The following table reports calculated electronic permittivity and band gap for 11 crystals of three elements, obtained with r2SCAN+D3(BJ)-ATM in the unnamed code. Structural relaxation had been carried out separately with r2SCAN before the properties were computed. The mean atomic mass is included for reference and is fixed by the formula, independent of the calculations.

| crystal | structure | mean atomic mass (u) | electronic relative permittivity | band gap (eV) |
|---|---|---|---|---|
| InAgS2 | R-3m | 72 | 6.26 | 1.421 |
| Hf3SnO8 | P2 | 65 | 4.32 | 4.412 |
| HfSnO4 | Pnc2 | 60 | 4.26 | 3.736 |
| LaNbS4 | I4_1/a | 60 | 7.61 | 1.583 |
| Ge5SnN8 | Pm | 42 | 5.00 | 2.056 |
| ZrSiO4 | P2 | 31 | 2.75 | 5.105 |
| MgZnO2 | Pmc2_1 | 30 | 3.39 | 2.660 |
| SiGeO4 | P2 | 27 | 2.64 | 5.109 |
| Si5SnN8 | Pm | 27 | 4.29 | 3.539 |
| Si5GeN8 | I-4 | 23 | 4.52 | 4.274 |
| Na2SO4 | Fddd | 20 | 2.19 | 5.938 |

For the majority of entries, a crystal whose band gap is larger than that of another has a lower electronic permittivity. This trend is not without exceptions. Hf3SnO8 has a larger band gap than MgZnO2 (4.412 eV against 2.660 eV), yet its electronic permittivity is higher (4.32 against 3.39). A further exception concerns Si5GeN8 and Si5SnN8: Si5GeN8 has the larger band gap (4.274 eV against 3.539 eV), yet its electronic permittivity of 4.52 is higher than the 4.29 found for Si5SnN8.